## Results for crystals that contain magnesium: refractive index, band gap, volume per atom and static permittivity

The table below gives the refractive index, band gap, volume per atom and static permittivity of 7 crystals that contain magnesium. All values were calculated with PBE in VASP.

| crystal | structure | long-wavelength refractive index | band gap (eV) | volume per atom (Å³) | static relative permittivity |
|---|---|---|---|---|---|
| Mg5ZnO6 | P2/m | 1.86 | 3.405 | 9.7 | 13 |
| MgHfN2 | I-42d | 2.39 | 2.505 | 14.2 | 10 |
| Mg4PCl5 | P-62m | 1.82 | 2.648 | 25.1 | 10 |
| MgZn3S4 | Pmm2 | 2.32 | 2.269 | 20.9 | 9 |
| Mg2TeSe | P-4m2 | 2.27 | 1.941 | 30.5 | 8 |
| MgO | P6_3mc | 1.74 | 3.464 | 12.2 | 6 |
| MgO | Pm-3n | 1.61 | 2.903 | 14.8 | 5 |

On the whole, a larger volume per atom goes together with a smaller band gap in this table. One exception is Mg4PCl5. Its volume per atom is larger than that of MgHfN2 (25.1 Å³ against 14.2 Å³), and still its band gap, at 2.648 eV, is larger than that of MgHfN2, at 2.505 eV. The volume per atom ranges from 9.7 Å³ for Mg5ZnO6 to 30.5 Å³ for Mg2TeSe. Densities calculated with PBE are usually slightly too low, because the volumes come out slightly larger than measured.